Calculations with VASP at the PBE+rVV10L level furnish the band gap, volume per atom and density of the 10 crystals that contain lead collected in the following table. It should be borne in mind that the mean atomic mass follows from the formula rather than from the calculations.

| crystal | structure | band gap (eV) | volume per atom (Å³) | mean atomic mass (u) | density (g/cm³) |
|---|---|---|---|---|---|
| La3Pb | Cu3Au type | 0.00 | 32.3 | 156 | 8.0 |
| CdPbI4 | R-3m | 1.94 | 39.8 | 138 | 5.8 |
| SnPb3Se4 | Pm-3m | 0.00 | 28.8 | 132 | 7.6 |
| Ge4SnPb3 | P-43m | 0.00 | 32.2 | 129 | 6.6 |
| HfPbO3 | cubic perovskite | 2.40 | 14.2 | 87 | 10.2 |
| Ba3Hf2PbO9 | P4/mmm | 0.75 | 15.2 | 75 | 8.2 |
| PbZrO3 | cubic perovskite | 2.31 | 14.5 | 69 | 7.9 |
| TiSnPb2O6 | P4/mmm | 1.82 | 13.1 | 68 | 8.6 |
| Si4Ge4PbC | R3m | 0.00 | 21.1 | 62 | 4.9 |
| PbTiO3 | cubic perovskite | 1.60 | 12.3 | 61 | 8.2 |

The density ranges from 4.9 g/cm³ for Si4Ge4PbC to 10.2 g/cm³ for HfPbO3. In most cases, the crystal with the higher density of a given pair is the one with the smaller volume per atom. Compare La3Pb with Si4Ge4PbC. With 8.0 g/cm³ against 4.9 g/cm³, La3Pb has a higher density, yet its volume per atom of 32.3 Å³ is larger than the 21.1 Å³ of Si4Ge4PbC. The greater density of La3Pb comes about despite its larger volume per atom, because its atoms are heavier on average, at 156 u compared with 62 u for Si4Ge4PbC. For the other crystals the mean density is 6.6 g/cm³, while for the 5 that contain oxygen it is 8.6 g/cm³. Calculations of this kind do not reveal whether all of these crystals can actually be made, and some of them exist only on paper.